Gap between filled and empty levels and maximum atomic spin moment for point defects in crystals that contain selenium

This table collects 17 point defects in crystals that contain selenium together with their gap between filled and empty levels and maximum atomic spin moment. The values come from calculations with PBEsol, run in Quantum ESPRESSO.

| crystal | crystal structure | defect | gap between filled and empty levels (eV) | max. spin moment of an atom (μB) |
|---|---|---|---|---|
| Zn6Te3SeS2 | P3m1 | Zn vacancy (site 3 of 6), cell of 35 atoms | 0.000 | 0.00 |
| Mg4Se3S | Pm | Mg vacancy (site 4 of 4), cell of 31 atoms | 0.000 | 0.31 |
| Al4Te2SeS | – | As-doped, sheet, cell of 32 atoms | 0.103 | 0.19 |
| Li2H2SeO5 | P2_1 | 5% N | 0.868 | 0.54 |
| WTeSe | – | W-on-Te antisite, sheet, cell of 36 atoms | 0.000 | 0.70 |
| Zn2SeS | P-4m2 | Zn-on-S antisite, cell of 32 atoms | 0.000 | 0.15 |
| Mn2SeS | R-3m | Se-on-S antisite, cell of 28 atoms | 0.229 | 3.92 |
| BeSe | zinc blende | Be-on-Se antisite, cell of 54 atoms | 0.000 | 0.34 |
| Sr3CaSe4 | Pm-3m | Ag-doped, cell of 32 atoms | 0.000 | 0.17 |
| Pb5Se2S3 | R-3m | Pb vacancy (site 2 of 3), cell of 29 atoms | 0.000 | 0.00 |
| Cr2CdSe4 | spinel | Cr vacancy, cell of 27 atoms | 0.000 | 2.75 |
| GeSeS | Cc | 8.33% Sb | 0.291 | 0.22 |
| ZnCdSeS | Pmm2 | Mn-doped, +0.75% biaxial strain in the (100) plane, cell of 32 atoms | 0.676 | 4.00 |
| ZnSe2 | Pa-3 | I-doped, cell of 24 atoms | 0.125 | 0.31 |
| Na6ZnSe4 | P6_3mc | P-doped, cell of 44 atoms | 0.000 | 0.30 |
| MoSe2 | – | Fe-doped, sheet, cell of 36 atoms | 0.000 | 1.34 |
| SrLi4Se2I2 | P4/mmm | I vacancy (4-fold site), cell of 35 atoms | 0.283 | 0.03 |

If you compare the maximum atomic spin moment with the gap between filled and empty levels, no clear pattern shows up in this table.